**The density and formation energy of crystals that contain aluminium**

For a first look at crystals that contain aluminium, the table shows the density and formation energy of 12 of them, as calculated with PBEsol in VASP 6.6.1. The mean atomic mass is worked out from the formula, not from the calculations.

```
crystal        structure  mean atomic mass (u)  density (g/cm³)  formation energy (eV/atom)
ScAl4BN6            P3m1                    21              3.3                       −1.28
ZnAl5O8            F-43m                    23              4.0                       −2.72
Al3Ga2InPN5           Cm                    36              4.6                       −0.65
LuScAl2O6          I-42m                    37              6.4                       −3.27
Y2AlN3            I4/mmm                    41              5.3                       −1.45
TiTaNbAl9             Cm                    47              5.0                       −0.39
ZrAlFe4            F-43m                    57              7.4                       −0.34
Al2InBAs4           P3m1                    60              4.6                       −0.05
Al4In4Sb3AsP4         Cm                    71              4.5                       −0.19
Nb6AlAs             Pm-3                    82              8.2                       −0.31
AlCuTe2             Ama2                    86              5.3                       −0.26
Al3Ga4InSb8          R3m                    91              5.1                       −0.10
```

There is a tendency here: a higher mean atomic mass usually goes along with a higher formation energy. LuScAl2O6 and ScAl4BN6 go against this. With 37 u, LuScAl2O6 has the higher mean atomic mass (for ScAl4BN6 it is 21 u), but the formation energy of LuScAl2O6, −3.27 eV/atom, is lower than that of ScAl4BN6, −1.28 eV/atom. AlCuTe2 and Al2InBAs4 are another exception: AlCuTe2 has the higher mean atomic mass (86 u against 60 u), yet its formation energy is lower than that of Al2InBAs4 (−0.26 eV/atom against −0.05 eV/atom).